### The mean nearest-neighbour distance, energy above the bulk and band gap of sheets that contain magnesium

For 7 sheets that contain magnesium, the mean nearest-neighbour distance, energy above the bulk and band gap were calculated with rVV10 using the unnamed plane-wave code, and the results are collected in the following table.

```json
[
  {"crystal": "MgMn2O8", "form": "3 layers", "mean nearest-neighbour distance (Å)": 1.65, "energy above the bulk (J/m²)": 0.3, "band gap (eV)": 1.6},
  {"crystal": "MgGeSn2O4", "form": "single layer", "mean nearest-neighbour distance (Å)": 2.05, "energy above the bulk (J/m²)": 0.4, "band gap (eV)": 2.4},
  {"crystal": "MgPSe3", "form": "single layer", "mean nearest-neighbour distance (Å)": 2.34, "energy above the bulk (J/m²)": 0.3, "band gap (eV)": 1.9},
  {"crystal": "MgCl2", "form": "2 layers", "mean nearest-neighbour distance (Å)": 2.52, "energy above the bulk (J/m²)": 0.2, "band gap (eV)": 5.6},
  {"crystal": "MgSiTe3", "form": "single layer", "mean nearest-neighbour distance (Å)": 2.82, "energy above the bulk (J/m²)": 0.4, "band gap (eV)": 0.0},
  {"crystal": "MgTiSnTe4", "form": "2 layers", "mean nearest-neighbour distance (Å)": 2.88, "energy above the bulk (J/m²)": 0.5, "band gap (eV)": 0.0},
  {"crystal": "MgI2", "form": "2 layers", "mean nearest-neighbour distance (Å)": 2.95, "energy above the bulk (J/m²)": 0.3, "band gap (eV)": 3.4}
]
```

In most cases, a crystal with a higher energy above the bulk has a smaller band gap. Compared with MgMn2O8, MgGeSn2O4 has the higher energy above the bulk (0.4 J/m² against 0.3 J/m²). Even so, its band gap is larger: 2.4 eV against 1.6 eV.